**Calculated substitution energy, change in volume per atom and distance to the site's neighbours of bismuth-doped crystals**

Each of the 10 bismuth-doped crystals below is given with its substitution energy, change in volume per atom and distance to the site's neighbours. These were calculated with SevenNet-0 in SevenNet.

```
crystal,crystal structure,defect,substitution energy (eV),change in volume (%),mean distance to neighbours (Å)
Na5Li3,Im-3m,"Bi-doped, cell of 32 atoms",-1.494,-1.87,3.289
SrNb2PbO6,P4/mmm,"Bi-doped, cell of 40 atoms",1.422,-0.21,3.054
Mg2Si,antifluorite,"Bi-doped, cell of 48 atoms",-0.057,1.84,2.993
ZrHfSi2O8,I-4m2,"Bi-doped, cell of 48 atoms",8.270,2.23,2.347
TaNb5N6,Cm,"Bi-doped, cell of 36 atoms",5.547,2.76,2.523
ZnS,wurtzite,"Bi-doped, cell of 36 atoms",3.060,2.86,2.601
Re3MoTe4S4,R3m,"Bi-doped, cell of 48 atoms",2.669,2.97,2.802
SiC,I-4m2,"Bi-doped, +0.5% biaxial strain in the (001) plane, cell of 32 atoms",4.965,3.03,2.192
Si5GeC4,Cm,"Bi-doped, cell of 30 atoms",3.733,3.79,2.272
CoSi2,fluorite,"Bi-doped, cell of 24 atoms",2.407,4.69,2.467
```

Of these crystals, Bi-doped Na5Li3 has the largest distance to the site's neighbours, at 3.289 Å. Bi-doped SiC has the smallest distance to the site's neighbours, at 2.192 Å. The substitution energy and the distance to the site's neighbours tend to run opposite. A higher substitution energy usually comes with a smaller distance to the site's neighbours. Not every pair fits. For Bi-doped ZrHfSi2O8 the substitution energy is 8.270 eV, for Bi-doped SiC it is 4.965 eV, so Bi-doped ZrHfSi2O8 has the higher substitution energy. Its distance to the site's neighbours, 2.347 Å, is still larger than that of Bi-doped SiC, 2.192 Å.

Defect energies are for neutral defects. Atoms are taken from or given to the pure elements.